## Results for crystals of space group P3m1: volume per atom and elastic constant C44

With PET-OMat-S+D3(BJ) in UPET 0.3.1, the volume per atom and elastic constant C44 were calculated for 9 crystals of space group P3m1, and the table collects the results.

```
crystal      volume per atom (Å³)  C44 (GPa)
Si3GeC4                     10.67     149.16
ScAlGaN3                     9.67     119.62
Al2GaP2N                    16.78      42.46
Mo4Te3Se5                   21.28      20.65
Zn3CdTe2SeS                 26.02      13.54
HfSnSe3S                    24.16      12.98
ZnCdTe2                     31.39      12.76
MgZnCd2Te4                  32.60      10.60
In2SeS                      27.68      10.11
```

Where the volume per atom is larger, the elastic constant C44 is mostly lower. A counterexample is Si3GeC4, whose volume per atom of 10.67 Å³ is larger than the 9.67 Å³ of ScAlGaN3, while its elastic constant C44, 149.16 GPa, is higher than the 119.62 GPa found for ScAlGaN3.